The table below collects the surface energy, density of states near the Fermi level and work function of 11 films that contain silicon, all of which were calculated at the PBE level with PySCF.

```
crystal	crystal structure	film	surface energy (J/m²)	DOS within 0.2 eV of the Fermi level (states/eV per atom)	work function (eV)
SnGeSiC(11-20)	R3m	5.7 Å	1.081	0.479	4.639
WMoSi4(110)	P4/mmm	4.6 Å	2.203	0.696	4.495
CaSi(001)	Cmcm	7.8 Å	0.802	0.480	3.409
BaSi2(11-20)	CdI2 type	12.2 Å	0.405	0.273	3.094
Pt2Si3(0001)	P6_3/mmc	12.1 Å	1.148	0.303	4.361
MoSiGe(110)	I4mm	4.6 Å	1.843	0.743	4.427
Pd2SiGe(100)	Pmn2_1	6.9 Å	1.144	0.378	4.433
WSiGe(001)	Cmcm	9.3 Å	1.875	0.629	4.433
LaAu2Si2(100)	I4/mmm	6.6 Å	1.071	0.517	4.151
MoSi(001)	P2_13	7.3 Å	2.221	0.725	4.390
MoSi2(001)	I4/mmm	3.9 Å	2.305	1.130	4.536
```

The density of states near the Fermi level spans the range from 0.273 states/eV per atom for BaSi2(11-20) to 1.130 states/eV per atom for MoSi2(001). Taken together, the entries show the surface energy growing with the density of states near the Fermi level in most cases, so that a higher density of states near the Fermi level mostly goes with a higher surface energy.

One pair that goes against it is CaSi(001) and Pt2Si3(0001). Although CaSi(001) has the higher density of states near the Fermi level, 0.480 states/eV per atom compared with 0.303 states/eV per atom, its surface energy of 0.802 J/m² is lower than the 1.148 J/m² of Pt2Si3(0001). Those 4 crystals in the table that contain molybdenum show a mean density of states near the Fermi level of 0.823 states/eV per atom, the rest one of 0.437 states/eV per atom.